All values in the table were calculated with PBE in the unnamed plane-wave code and give the defect formation energy, density of states near the Fermi level and maximum shift of a host atom of 11 nitrogen vacancies.

| crystal | crystal structure | defect | defect formation energy (eV) | DOS within 0.4 eV of the Fermi level (states/eV per atom) | max. shift of a host atom (Å) |
|---|---|---|---|---|---|
| W2MoN3 | R32 | N vacancy, cell of 23 atoms | -0.2 | 0.460 | 0.06 |
| W6MoN7 | Cm | N vacancy (site 4 of 7), cell of 41 atoms | -0.4 | 0.469 | 0.10 |
| HfTi2N3 | P2/m | N vacancy (site 3 of 4), cell of 23 atoms | 2.5 | 0.416 | 0.10 |
| Zr5C2N3 | R-3m | N vacancy (site 2 of 2), cell of 39 atoms | 2.9 | 0.268 | 0.06 |
| Zr6HfC2N5 | Cm | N vacancy (site 5 of 5), cell of 27 atoms | 3.0 | 0.285 | 0.08 |
| TaW2Mo2N5 | P-6m2 | N vacancy (next to 6 W), cell of 39 atoms | -0.2 | 0.446 | 0.07 |
| NbN | WC type | N vacancy, cell of 53 atoms | 1.9 | 0.199 | 0.02 |
| Ta3Nb2VN6 | P3 | N vacancy (next to 1 Nb, 3 Ta and 1 V), cell of 35 atoms | 3.0 | 0.230 | 0.09 |
| TaW2N3 | P-6m2 | N vacancy (next to 3 Ta and 3 W), cell of 23 atoms | 1.4 | 0.391 | 0.07 |
| HfNbCN | R3m | N vacancy, cell of 27 atoms | 2.0 | 0.357 | 0.08 |
| TaWN2 | Imm2 | N vacancy (next to 2 Ta and 4 W), cell of 31 atoms | 1.0 | 0.306 | 0.05 |

Crystals that contain molybdenum (3 in the table) average -0.3 eV in defect formation energy, the others 2.2 eV. A higher density of states near the Fermi level mostly goes with a lower defect formation energy.

The N vacancy in HfTi2N3 runs against this tendency: its density of states near the Fermi level is higher than that of the N vacancy in TaWN2 (0.416 states/eV per atom vs. 0.306 states/eV per atom), but its defect formation energy is higher (2.5 eV vs. 1.0 eV). Likewise, the N vacancy in Zr6HfC2N5 has a higher density of states near the Fermi level than the N vacancy in NbN (0.285 states/eV per atom vs. 0.199 states/eV per atom) but a higher defect formation energy (3.0 eV vs. 1.9 eV).

The defects considered are neutral, and the pure elements serve as the reservoirs for exchanged atoms.